Calculated layer spacing and mean nearest-neighbour distance of sheets that contain tellurium

We look at 10 sheets that contain tellurium. The table gives their layer spacing and mean nearest-neighbour distance. The values were calculated in the unnamed plane-wave code with r2SCAN+rVV10.

```json
[
  {"crystal": "CrSiTe3", "form": "2 layers", "layer spacing (Å)": 6.9916, "mean nearest-neighbour distance (Å)": 2.5225},
  {"crystal": "SiPbTeC", "form": "2 layers", "layer spacing (Å)": 8.4400, "mean nearest-neighbour distance (Å)": 2.1325},
  {"crystal": "MoTeS", "form": "parallel, Te over Mo", "layer spacing (Å)": 6.7044, "mean nearest-neighbour distance (Å)": 2.5209},
  {"crystal": "Si2Te", "form": "3 layers", "layer spacing (Å)": 10.1660, "mean nearest-neighbour distance (Å)": 2.4171},
  {"crystal": "CoMoTeO6", "form": "2 layers", "layer spacing (Å)": 8.7646, "mean nearest-neighbour distance (Å)": 1.8476},
  {"crystal": "Zr2TiTe6", "form": "2 layers", "layer spacing (Å)": 6.7441, "mean nearest-neighbour distance (Å)": 2.8358},
  {"crystal": "ReWTeS3", "form": "3 layers", "layer spacing (Å)": 6.6027, "mean nearest-neighbour distance (Å)": 2.4348},
  {"crystal": "Mo2Te3S", "form": "3 layers", "layer spacing (Å)": 7.0326, "mean nearest-neighbour distance (Å)": 2.5628},
  {"crystal": "BiSbTe3", "form": "3 layers", "layer spacing (Å)": 10.4456, "mean nearest-neighbour distance (Å)": 3.0571},
  {"crystal": "MoTe2", "form": "3 layers", "layer spacing (Å)": 7.1010, "mean nearest-neighbour distance (Å)": 2.7201}
]
```

BiSbTe3 has the largest mean nearest-neighbour distance in the table, 3.0571 Å. The smallest mean nearest-neighbour distance belongs to CoMoTeO6, with 1.8476 Å. The layer spacing and the mean nearest-neighbour distance show no clear relation in this table.